# Crystals that contain cobalt: degree of spin polarisation near the Fermi level and maximum atomic spin moment

In this section I turn to 9 crystals that contain cobalt. Their degree of spin polarisation near the Fermi level and maximum atomic spin moment, as listed below, come from calculations with PBEsol that I carried out in FLEUR. The geometries come from an earlier relaxation with PBE. The column of mean atomic masses stands apart from the others: its values follow from the composition alone.

| crystal | degree of spin polarisation (%) | mean atomic mass (u) | max. spin moment of an atom (μB) |
|---|---|---|---|
| AlCoCu (half-Heusler) | 39.14 | 49.8 | 0.6 |
| CoNi6Pt (P4/mmm) | 73.32 | 75.8 | 1.9 |
| AlCoNi2 (R3m) | 49.57 | 50.8 | 1.3 |
| Al4CoNi2Pt (I4/mmm) | 21.42 | 59.9 | 0.7 |
| Fe3Co2Pd (P4/mmm) | 56.40 | 65.3 | 2.9 |
| Fe4Co2NiPt (C2/m) | 58.88 | 74.4 | 2.7 |
| Co2Ni2PtSi3 (Pm) | 15.62 | 64.3 | 0.8 |
| Co2NiRu (P-6m2) | 46.02 | 69.4 | 1.5 |
| CoAgRu2 (Pmmm) | 11.19 | 92.2 | 0.9 |

The highest degree of spin polarisation near the Fermi level in the table belongs to CoNi6Pt and the lowest to CoAgRu2. A larger maximum atomic spin moment goes, in most cases, with a higher degree of spin polarisation near the Fermi level. I note an exception in CoAgRu2 and AlCoCu. Although CoAgRu2 has a larger maximum atomic spin moment (0.9 μB) than AlCoCu (0.6 μB), its degree of spin polarisation near the Fermi level of 11.19 % is lower than the 39.14 % found for AlCoCu. Some of these crystals exist only on paper, and calculations of this kind cannot settle whether all of them can be made.